Table of Young's modulus and longitudinal speed of sound for crystals of space group I4mm

The following table gives Young's modulus and longitudinal speed of sound for 9 crystals of space group I4mm. The values were obtained with PBEsol, as implemented in VASP 6.6.1.

```json
[
  {"crystal": "Cs2SnBrCl5", "Young's modulus (GPa)": 15.6, "longitudinal speed of sound (km/s)": 2.269},
  {"crystal": "LuVHg", "Young's modulus (GPa)": 89.1, "longitudinal speed of sound (km/s)": 3.333},
  {"crystal": "SnPb2Se2S", "Young's modulus (GPa)": 76.2, "longitudinal speed of sound (km/s)": 3.577},
  {"crystal": "YCdPt", "Young's modulus (GPa)": 91.5, "longitudinal speed of sound (km/s)": 3.703},
  {"crystal": "K4Mg4SbAs3", "Young's modulus (GPa)": 43.7, "longitudinal speed of sound (km/s)": 4.115},
  {"crystal": "Ti2SnPbO6", "Young's modulus (GPa)": 101.8, "longitudinal speed of sound (km/s)": 4.363},
  {"crystal": "SrMg2InGe", "Young's modulus (GPa)": 76.6, "longitudinal speed of sound (km/s)": 4.484},
  {"crystal": "NiCuRu", "Young's modulus (GPa)": 247.5, "longitudinal speed of sound (km/s)": 5.831},
  {"crystal": "Al3CuRu", "Young's modulus (GPa)": 207.1, "longitudinal speed of sound (km/s)": 6.592}
]
```

Of the crystals listed, Al3CuRu has the highest longitudinal speed of sound (6.592 km/s) and Cs2SnBrCl5 the lowest (2.269 km/s). Crystals with a higher longitudinal speed of sound mostly have a higher Young's modulus as well.

K4Mg4SbAs3 and LuVHg run against this tendency. The longitudinal speed of sound is 4.115 km/s for K4Mg4SbAs3 and 3.333 km/s for LuVHg, but the Young's modulus of K4Mg4SbAs3, 43.7 GPa, is lower than that of LuVHg, 89.1 GPa. Averaged over the 3 crystals that contain tin, the longitudinal speed of sound is 3.403 km/s, compared with 4.676 km/s for the rest.